For this report I calculated the mean nearest-neighbour distance, Young's modulus and formation energy of 10 crystals that contain nickel, using SevenNet-l3i5 in SevenNet 0.13.0, and the results are gathered in the table below.

| crystal | mean nearest-neighbour distance (Å) | Young's modulus (GPa) | formation energy (eV/atom) |
|---|---|---|---|
| Y4NiPt3Sb4 (P-43m) | 2.81 | 97.26 | -1.15 |
| CoNiRu2 (P2/m) | 2.58 | 190.54 | 0.19 |
| Ni3Pd (Cu3Au type) | 2.58 | 168.49 | 0.02 |
| Ti2TaNbAl8Ni4 (Fmm2) | 2.55 | 77.60 | -0.41 |
| SrCoNiAs2 (I-4m2) | 2.54 | 57.71 | -0.64 |
| FeCo2Ni (I4/mmm) | 2.45 | 247.70 | -0.06 |
| Ti2Ni3PtSi2 (Pm) | 2.44 | 128.02 | -0.72 |
| Ni3PdSi2Ge2 (Pm) | 2.35 | 109.15 | -0.43 |
| Ni6Ru2Si3Ge (Pm) | 2.34 | 128.83 | -0.46 |
| CoNiB2 (Amm2) | 1.95 | 248.88 | -0.31 |

The Young's modulus ranges from 57.71 GPa for SrCoNiAs2 up to 248.88 GPa for CoNiB2. In most cases a higher Young's modulus goes with a higher formation energy. One exception concerns Ti2Ni3PtSi2 and Ti2TaNbAl8Ni4. The Young's modulus is higher for Ti2Ni3PtSi2 (128.02 GPa) than for Ti2TaNbAl8Ni4 (77.60 GPa), while the formation energy of Ti2Ni3PtSi2, at -0.72 eV/atom, is lower than that of Ti2TaNbAl8Ni4, at -0.41 eV/atom.